### Computed Debye temperature and effective hole mass of crystals of space group C2

The table below lists the Debye temperature and effective hole mass of 13 crystals of space group C2, calculated with r2SCAN in the unnamed code.

```
crystal        elastic Debye temperature (K)  hole mass (mₑ)
Zn2Ge2Sb3P                             289.1            0.09
Si5Ge6Sn                               428.4            0.14
Zn2Ge2SbP3                             376.5            0.18
MgZnSi2Sb2As2                          304.7            0.20
Zn3SiGe2P6                             463.4            0.23
Mg2ZnCd2HgTe6                          173.7            0.27
Zn3Si2GeP6                             487.2            0.27
In2Ag2SeS3                             193.6            0.31
MgGa2Te2Se2                            215.6            0.36
Ga4Cu2P2SeS3                           375.9            0.38
In2Cu2Te3S                             220.0            0.40
LaYTa2O8                               421.1            1.96
Ge2CO6                                 482.7            3.48
```

Sorting the entries by Debye temperature did not bring any order into the effective hole mass. Zn3Si2GeP6 (487.2 K) and Ge2CO6 (482.7 K) were nearly equal in Debye temperature. The effective hole mass, however, was 0.27 mₑ for Zn3Si2GeP6 and 3.48 mₑ for Ge2CO6. The effective hole mass was largest for Ge2CO6 (3.48 mₑ) and smallest for Zn2Ge2Sb3P (0.09 mₑ).